Computed change in volume per atom and distance to the site's neighbours for a set of tellurium-doped crystals

What follows is a table of change in volume per atom and distance to the site's neighbours for 16 tellurium-doped crystals, computed with VASP 6.6.1 at the r2SCAN level.

| crystal | crystal structure | defect | change in volume (%) | mean distance to neighbours (Å) |
|---|---|---|---|---|
| CuCSN | R3m | Te-doped, cell of 32 atoms | 4.3 | 2.0229 |
| PtP2 | Pa-3 | Te-doped, cell of 48 atoms | 1.7 | 2.5188 |
| Cs2SnCl6 | Fm-3m | Te-doped, cell of 36 atoms | 0.5 | 2.5544 |
| Ga3SbAs2 | P3m1 | Te-doped, cell of 36 atoms | 0.9 | 2.7050 |
| Ga4SbAs3 | R3m | Te-doped, cell of 32 atoms | 2.8 | 2.7163 |
| AlGa3Sb4 | Pmm2 | Te-doped, cell of 32 atoms | 1.3 | 2.7653 |
| Cd6SeS5 | Cm | Te-doped, cell of 24 atoms | 2.8 | 2.7782 |
| MgSnAsP | I2_12_12_1 | Te-doped, cell of 32 atoms | 2.0 | 2.8342 |
| AlGa3In2Sb6 | Cm | Te-doped, cell of 24 atoms | 1.6 | 2.8366 |
| AgI | I4/mmm | Te-doped, −0.8% biaxial strain in the (001) plane, cell of 32 atoms | 0.7 | 2.8587 |
| RbZn4As3 | P4/mmm | Te-doped, cell of 32 atoms | 3.2 | 2.8667 |
| In3SbP2 | P3m1 | Te-doped, cell of 24 atoms | 1.2 | 2.8916 |
| In3SbAsP | Pm | Te-doped, cell of 24 atoms | 3.3 | 2.9081 |
| In4CdSb4S | R3m | Te-doped, cell of 30 atoms | 0.8 | 2.9266 |
| CaCl2 | fluorite | Te-doped, cell of 48 atoms | 2.0 | 3.1510 |
| NaSnSb | P6_3mc | Te-doped, cell of 24 atoms | 0.7 | 3.2308 |

Of all entries, Te-doped CuCSN has the largest change in volume per atom, at 4.3 %, while Te-doped Cs2SnCl6 has the smallest change in volume per atom, at 0.5 %. There is no evident connection between the distance to the site's neighbours and the change in volume per atom of the crystals listed here. The distance to the site's neighbours hardly separates Te-doped Ga3SbAs2 (2.7050 Å) from Te-doped Ga4SbAs3 (2.7163 Å), while the change in volume per atom does: 0.9 % against 2.8 %.